This page collects elastic constant C44, shear modulus, Poisson's ratio and elastic constant C13 for 17 crystals that contain tellurium. All values come from PBE+D3(BJ) calculations in VASP.

| crystal | structure | C44 (GPa) | shear modulus (GPa) | Poisson's ratio | C13 (GPa) |
|---|---|---|---|---|---|
| W2Mo2TeS7 | P3m1 | 21.9 | 46.78 | 0.202 | 11.5 |
| MoTeS | P6_3mc | 27.6 | 45.31 | 0.196 | 15.6 |
| WTeS | R3m | 22.4 | 42.67 | 0.215 | 20.5 |
| MoTeS | R3m | 23.7 | 40.47 | 0.223 | 21.8 |
| ReTeS | P6_3mc | 21.8 | 34.01 | 0.257 | 35.1 |
| TiTe2 | CdI2 type | 28.4 | 27.67 | 0.230 | 23.2 |
| Sb2Te2S | R3m | 36.0 | 25.32 | 0.247 | 27.8 |
| Hf2TeSeS2 | P3m1 | 13.2 | 24.76 | 0.214 | 10.0 |
| Bi2Te2Se | R3m | 34.5 | 23.93 | 0.249 | 27.9 |
| ReTeS | R3m | 8.2 | 23.52 | 0.311 | 34.1 |
| LaBiTe2O | P4/nmm | 7.7 | 20.44 | 0.336 | 33.7 |
| GaInTeSe | P-6m2 | 9.4 | 15.72 | 0.257 | 11.1 |
| Sc2Te2ICl | P3m1 | 9.8 | 15.46 | 0.240 | 10.9 |
| Sb2Te2ICl | P3m1 | 12.3 | 13.83 | 0.259 | 13.8 |
| InTe | P6_3/mmc | 8.8 | 12.79 | 0.265 | 10.7 |
| HfTeS | R3m | 6.9 | 12.11 | 0.336 | 11.9 |
| LaScTe3 | P3m1 | 2.4 | 4.75 | 0.412 | 20.1 |

The table places LaScTe3 at one end of the Poisson's ratio range, with 0.412, and MoTeS (P6_3mc) at the other, with 0.196. Most crystals that have a higher Poisson's ratio show a lower shear modulus. Compare ReTeS (P6_3mc) with Sc2Te2ICl: ReTeS (P6_3mc) has the higher Poisson's ratio, 0.257 against 0.240, while its shear modulus of 34.01 GPa is higher than the 15.46 GPa of Sc2Te2ICl. WTeS and Hf2TeSeS2 show that a similar Poisson's ratio (0.215 and 0.214) can go with clearly different shear moduli (42.67 GPa and 24.76 GPa). On average, the Poisson's ratio comes to 0.207 for the 3 crystals that contain molybdenum and to 0.273 for the rest. Calculations of this kind do not show whether all of these crystals can be made, and some of them exist only on paper.